For this part of the report, 9 films with (11-20) faces were calculated with HSEsol in VASP, and their electron affinity, ionisation energy and band gap are given in the table. For the geometry, structures that had previously been relaxed with PBEsol were used.

| crystal | crystal structure | film | electron affinity (eV) | ionisation energy (eV) | band gap (eV) |
|---|---|---|---|---|---|
| CdO(11-20) | wurtzite | 5.4 Å | 4.678 | 6.738 | 2.1 |
| AlBSbAs(11-20) | R3m | 3.8 Å | 3.823 | 5.763 | 1.9 |
| GaIn2As3(11-20) | P3m1 | 8.4 Å | 3.808 | 5.403 | 1.6 |
| AlGaPN(11-20) | P3m1 | 7.0 Å | 3.600 | 5.703 | 2.1 |
| Al2InP3(11-20) | P3m1 | 4.0 Å | 3.522 | 6.329 | 2.8 |
| YScIn2N4(11-20) | R-3m | 8.3 Å | 3.471 | 4.339 | 0.9 |
| Mg3P2(11-20) | P-3m1 | 8.3 Å | 3.183 | 4.754 | 1.6 |
| TiSiC2(11-20) | P3m1 | 6.5 Å | 3.069 | 4.720 | 1.7 |
| BaAgBi(11-20) | P6_3/mmc | 4.9 Å | 2.698 | 3.957 | 1.3 |

Of all the crystals in the table, Al2InP3(11-20) had the largest band gap (2.8 eV), and YScIn2N4(11-20) had the smallest band gap (0.9 eV). When the crystals were compared, those with a larger band gap mostly also had a higher ionisation energy. An exception to this was TiSiC2(11-20): its band gap (1.7 eV) was larger than that of GaIn2As3(11-20) (1.6 eV), but its ionisation energy (4.720 eV) was lower than that of GaIn2As3(11-20) (5.403 eV). Splitting the table into the 3 crystals that contain aluminium and the rest gave a mean band gap of 2.3 eV for the first group and 1.5 eV for the second.